## Summary of ionisation energy, mean nearest-neighbour distance and electron affinity in single layers that contain chlorine

For 9 single layers that contain chlorine, we calculated the ionisation energy, mean nearest-neighbour distance and electron affinity with r2SCAN, using the unnamed plane-wave code, and collect the results here.

```
crystal,ionisation energy (eV),mean nearest-neighbour distance (Å),electron affinity (eV)
InCl3,8.571,2.537,3.988
GaCl3,8.329,2.373,3.781
MgCdCl4,8.315,2.542,3.355
AlCl3,8.308,2.327,1.998
InClO,8.082,2.269,4.715
MgMnZn2Cl8,6.900,2.478,3.646
GaTeCl,6.884,2.327,4.161
MnZnCl4,6.862,2.482,3.914
BiTeCl,6.304,2.702,4.133
```

The largest mean nearest-neighbour distance in the table belongs to BiTeCl (2.702 Å), the smallest to InClO (2.269 Å). Comparing mean nearest-neighbour distance with electron affinity across the table reveals no clear pattern.